## Band gap and maximum atomic spin moment of sheets that contain chlorine, calculated values

The table below gives the band gap and maximum atomic spin moment of 8 sheets that contain chlorine, as calculated with PBE in FLEUR MaX-R8.1. Before these calculations, the structures were relaxed with a different method, PBEsol.

| crystal | band gap (eV) | max. spin moment of an atom (μB) |
|---|---|---|
| VCrCl6 | 0.0 | 2.7 |
| CoBrCl | 0.2 | 2.5 |
| MoCl3 | 0.6 | 0.7 |
| MnNi2Cl6 | 0.7 | 4.5 |
| NiBrCl | 0.9 | 1.4 |
| NiCl2 | 1.1 | 1.5 |
| CdNi2Cl6 | 1.3 | 1.5 |
| CrCl3 | 1.9 | 2.7 |

Comparison of the band gap with the maximum atomic spin moment reveals no consistent tendency in either direction. The maximum atomic spin moment ranges from 0.7 μB for MoCl3 to 4.5 μB for MnNi2Cl6.